**Results for crystals that contain nitrogen: density and volume per atom**

Using Quantum ESPRESSO at the vdW-DF3-opt1 level, we calculated the density and volume per atom of 9 crystals that contain nitrogen. The results are tabulated below. Unlike the other columns, the mean atomic mass requires no calculation, as it is fixed by the formula.

| crystal | structure | mean atomic mass (u) | density (g/cm³) | volume per atom (Å³) |
|---|---|---|---|---|
| H3C4N | P-1 | 8.13 | 1.4 | 9.36 |
| B3P2N | Cmcm | 18.06 | 2.3 | 13.23 |
| ZnAlNO | Pmc2_1 | 30.59 | 4.6 | 11.11 |
| AgPN2 | I-42d | 41.71 | 6.3 | 10.99 |
| GaN | P4_2/mnm | 41.87 | 5.8 | 12.00 |
| LaMgNO | P4/mmm | 48.31 | 5.3 | 15.22 |
| ZnInNO | Pmc2_1 | 52.55 | 6.3 | 13.77 |
| Y2TaN3O | Immm | 59.54 | 7.3 | 13.47 |
| BaPbNCl | Pmm2 | 98.50 | 6.2 | 26.52 |

On the whole, the volume per atom tends to rise with the mean atomic mass. AgPN2 and B3P2N go against this tendency. AgPN2 has the higher mean atomic mass (41.71 u against 18.06 u), yet its volume per atom is smaller (10.99 Å³ against 13.23 Å³). The comparison of Y2TaN3O with LaMgNO also runs counter to the trend. With 59.54 u, Y2TaN3O has the higher mean atomic mass (the value for LaMgNO is 48.31 u), but its volume per atom of 13.47 Å³ is smaller than the 15.22 Å³ obtained for LaMgNO. In terms of volume per atom, the extremes are BaPbNCl (26.52 Å³) and H3C4N (9.36 Å³).